This table contains minimum direct gaps of 6 crystals that contain niobium, computed at the HSE06@PBE level with GPAW. The crystal structures had been relaxed beforehand with r2SCAN. The mean atomic mass is derived from the chemical formula rather than from the calculations.

```
crystal	mean atomic mass (u)	minimum direct gap (eV)
Sr2NbBiO6 (Amm2)	57	4.80
TaNbO5 (P2_1/m)	51	4.77
LiNbO3 (cubic perovskite)	30	4.38
MgTaNbO6 (P-42_1m)	44	4.36
K2TaNbO6 (Fm-3m)	45	3.66
NbN (I4_1md)	53	1.23
```

No clear relation between the mean atomic mass and the minimum direct gap is seen in this table. At the top of the range in minimum direct gap stands Sr2NbBiO6 with 4.80 eV. At the bottom stands NbN with 1.23 eV.